## A table of elastic constant C33, density, Young's modulus and longitudinal speed of sound for crystals of three elements

For each of 8 crystals of three elements, we calculated the elastic constant C33, density, Young's modulus and longitudinal speed of sound with MACE-MPA-0, using MACE 0.3.16, and the results are collected in the table below.

```
crystal   structure  C33 (GPa)  density (g/cm³)  Young's modulus (GPa)  longitudinal speed of sound (km/s)
Al4Ga3Tl       R-3m         59            5.662                  26.02                               3.254
NaAg7O4        R-3m         68            6.110                   9.56                               3.047
CdSnS3          R-3         89            4.792                  41.51                               4.141
Sr3SO2        P-3m1        116            4.369                  96.57                               5.163
Mg2PbS3       P-3m1        117            4.679                  91.50                               4.910
MgBe4Au3         R3        172           10.336                  77.32                               4.019
Nb2RuC     P6_3/mmc        319            8.793                 186.69                               5.968
TaCo2Rh      P4/mmm        374           12.696                 341.81                               5.910
```

If you sort the table by longitudinal speed of sound, you will find that a higher longitudinal speed of sound generally means a higher Young's modulus. One exception is worth pointing out: CdSnS3 has a higher longitudinal speed of sound than MgBe4Au3 (4.141 km/s against 4.019 km/s), but its Young's modulus is lower, 41.51 GPa compared with 77.32 GPa.